## Maximum shift of a host atom, gap between filled and empty levels, maximum atomic spin moment and defect formation energy of point defects in crystals that contain oxygen

The table below gives the maximum shift of a host atom, gap between filled and empty levels, maximum atomic spin moment and defect formation energy for 8 point defects in crystals that contain oxygen, all of them calculated with LDA in VASP 6.6.1.

```
crystal     crystal structure                                             defect  max. shift of a host atom (Å)  gap between filled and empty levels (eV)  max. spin moment of an atom (μB)  defect formation energy (eV)
Al2GaInO6                  Cm         Al vacancy (site 2 of 2), cell of 29 atoms                            0.4                                       0.0                              0.54                          11.9
MgZnSn2O6                  R3  Zn-on-Sn antisite (site 2 of 2), cell of 40 atoms                            0.1                                       0.0                              0.17                           4.5
Mg2NbAlO6                  R3                       Al vacancy, cell of 39 atoms                            0.3                                       0.0                              0.33                          12.2
Sr3ZrTi2O9              P-3m1                       Ti vacancy, cell of 29 atoms                            0.3                                       0.0                              0.47                          16.8
LaYO3                    P3m1                       La vacancy, cell of 29 atoms                            0.6                                       0.0                              0.23                          13.2
GaInO3                    R3c                       Ga vacancy, cell of 39 atoms                            0.2                                       0.0                              0.29                           9.8
YScTa2O8                   P2         Ta vacancy (site 2 of 2), cell of 23 atoms                            0.5                                       0.0                              0.93                          18.5
CrClO                       –                Cl vacancy, sheet, cell of 23 atoms                            0.1                                       0.5                              3.09                           3.1
```

Crystals with a higher defect formation energy tend to have a larger maximum shift of a host atom as well, although the trend is not strict. This does not hold for the Ti vacancy in Sr3ZrTi2O9 and the Al vacancy in Al2GaInO6. Although the Ti vacancy in Sr3ZrTi2O9 has the higher defect formation energy (16.8 eV against 11.9 eV), its maximum shift of a host atom (0.3 Å) is smaller than that of the Al vacancy in Al2GaInO6 (0.4 Å).

The defects considered here carry no charge. Their energies are referenced to the pure elements, with which atoms are exchanged.